## Crystals that contain chlorine compared by elastic constant C13 and elastic constant C11

For 6 crystals that contain chlorine we calculated the elastic constant C13 and elastic constant C11 with LDA, using GPAW. The results are collected in the table below.

| crystal | C13 (GPa) | C11 (GPa) |
|---|---|---|
| CsPbBr2Cl (P4/mmm) | 8 | 64.2 |
| KAuCl4 (I4/mcm) | 19 | 28.7 |
| BaClF (P4/nmm) | 44 | 85.9 |
| SrClF (P4/nmm) | 50 | 105.7 |
| PbClF (P4/nmm) | 53 | 97.2 |
| CaClF (P4/nmm) | 55 | 123.1 |

The table shows a positive tendency between elastic constant C11 and elastic constant C13. A higher elastic constant C11 mostly comes with a higher elastic constant C13. When CsPbBr2Cl and KAuCl4 are compared, the tendency is reversed: CsPbBr2Cl has the higher elastic constant C11, 64.2 GPa against 28.7 GPa, yet its elastic constant C13 is lower, 8 GPa against 19 GPa. The elastic constant C13 spans a range from 8 GPa for CsPbBr2Cl up to 55 GPa for CaClF.